### Minimum optical phonon frequency and elastic constant C12 for a set of crystals of four elements

The table below lists the minimum optical phonon frequency and elastic constant C12 of 6 crystals of four elements, which we calculate with PBE in VASP.

```
crystal            min. optical phonon at Γ (cm⁻¹)  C12 (GPa)
Cs2Mg2BiSb (P4mm)                               47          6
Al2GaSbAs2 (P3m1)                               48         35
Al3Ga2AsP4 (R3m)                                60         46
HgSiPN (P3m1)                                   63         51
Ga4SbAsP2 (P-42m)                               71         43
ScAl2GaO6 (P-3m1)                              113        158
```

The elastic constant C12 and the minimum optical phonon frequency largely go together: a higher elastic constant C12 usually comes with a higher minimum optical phonon frequency. Al3Ga2AsP4 and Ga4SbAsP2 go against this tendency: Al3Ga2AsP4 has the higher elastic constant C12 (46 GPa against 43 GPa), yet its minimum optical phonon frequency is lower (60 cm⁻¹ against 71 cm⁻¹). For the crystals that contain antimony, 3 in number, the mean elastic constant C12 is 28 GPa, while the remaining crystals average 85 GPa. Calculations of this kind do not show whether all of these crystals can be made, and some of them exist only on paper.